## A table of volume per atom and formation energy for crystals of space group Cm that contain phosphorus

In this example, Quantum ESPRESSO and PBEsol were used to calculate the volume per atom and formation energy for 6 crystals of space group Cm that contain phosphorus, and the results are collected in the table below. Unlike the other columns, the mean atomic mass comes from the formula alone, not from the calculations.

| crystal | mean atomic mass (u) | volume per atom (Å³) | formation energy (eV/atom) |
|---|---|---|---|
| Al4AsP3 | 34 | 21.01 | −0.54 |
| Al4SbAsP2 | 46 | 22.97 | −0.39 |
| Ga4In2As3P3 | 69 | 23.03 | −0.28 |
| WMoAsP3 | 75 | 14.97 | −0.47 |
| WMoSbP3 | 82 | 16.04 | −0.32 |
| WMoBiP3 | 97 | 16.64 | −0.17 |

The highest formation energy belongs to WMoBiP3, at −0.17 eV/atom. At the other end sits Al4AsP3, whose formation energy of −0.54 eV/atom is the lowest in the table. Next, compare mean atomic mass and formation energy. In this table, a higher mean atomic mass usually goes along with a higher formation energy.

Not every pair follows it. Compare WMoAsP3 and Al4SbAsP2: the mean atomic mass of WMoAsP3 is 75 u, that of Al4SbAsP2 is 46 u, but for the formation energy we find −0.47 eV/atom for WMoAsP3 and −0.39 eV/atom for Al4SbAsP2, so the formation energy of WMoAsP3 is lower. A clear trend appears in WMoAsP3 −0.47 eV/atom, WMoSbP3 −0.32 eV/atom, WMoBiP3 −0.17 eV/atom. Going down the group for the one element that changes, the formation energy goes up at every step.